### Minimum optical phonon frequency, density and maximum zone-centre phonon frequency without LO shift of crystals of space group R3m that contain sulfur

The minimum optical phonon frequency, density and maximum zone-centre phonon frequency without LO shift in this table came from PBEsol calculations run in SIESTA, one for each of the 11 crystals of space group R3m that contain sulfur.

| crystal | min. optical phonon at Γ (cm⁻¹) | density (g/cm³) | max. phonon at Γ, no LO shift (cm⁻¹) |
|---|---|---|---|
| NaCSN | 89 | 1.719 | 2023 |
| LiBS2 | 128 | 2.261 | 944 |
| MgCdS2 | 60 | 3.509 | 337 |
| ScCdPS | 43 | 3.691 | 344 |
| ZnAlAsS | 66 | 3.846 | 409 |
| NaScTeS | 125 | 3.985 | 295 |
| MgGeSeS | 66 | 4.215 | 261 |
| Zn2TeS | 55 | 5.019 | 309 |
| ZnCd3SeS3 | 42 | 5.054 | 306 |
| Cu3AsSe3S | 53 | 5.310 | 321 |
| MgPbSeS | 79 | 6.077 | 235 |

For density, the range ran from 1.719 g/cm³ for NaCSN up to 6.077 g/cm³ for MgPbSeS. When we lined up density against maximum zone-centre phonon frequency without LO shift, the crystals with a higher density mostly had a lower maximum zone-centre phonon frequency without LO shift, though not in every case. Cu3AsSe3S and NaScTeS were among the cases that broke the trend. With 5.310 g/cm³, Cu3AsSe3S had a density that was higher than the 3.985 g/cm³ of NaScTeS, and still its maximum zone-centre phonon frequency without LO shift of 321 cm⁻¹ was higher than the 295 cm⁻¹ of NaScTeS. ZnAlAsS and MgCdS2 broke the pattern too: ZnAlAsS had the higher density, 3.846 g/cm³ against 3.509 g/cm³, yet its maximum zone-centre phonon frequency without LO shift was higher, 409 cm⁻¹ against 337 cm⁻¹. Averaged over the 4 crystals that contain selenium, the density came to 5.164 g/cm³, and over the rest to 3.433 g/cm³.